## Computed lattice parameter a and band gap of crystals of space group Pc that contain nitrogen

This table collects calculated lattice parameter a and band gap for 9 crystals of space group Pc that contain nitrogen. The method throughout is r2SCAN, and the program is VASP 6.6.1.

| crystal | a (Å) | band gap (eV) |
|---|---|---|
| AlGaIn2As2N2 | 6.15 | 0.00 |
| Nb2AsN | 4.43 | 0.00 |
| GaIn3N4 | 5.60 | 0.39 |
| TaNbN2 | 4.11 | 0.63 |
| AlIn3N4 | 5.55 | 0.82 |
| ScIn3N4 | 5.65 | 1.19 |
| ZnCd2WN4 | 5.61 | 1.80 |
| Zn2SiSnN4 | 5.26 | 1.99 |
| Zn2SiGeN4 | 5.11 | 3.17 |

The lattice parameter a ranges from 4.11 Å for TaNbN2 to 6.15 Å for AlGaIn2As2N2. No clear connection between the lattice parameter a and the band gap can be seen in these data. Of the crystals listed, 4 contain indium. Their mean lattice parameter a is 5.74 Å, while that of the others is 4.90 Å. Although the lattice parameter a of GaIn3N4 (5.60 Å) is close to that of ZnCd2WN4 (5.61 Å), their band gaps are well apart, at 0.39 eV and 1.80 eV.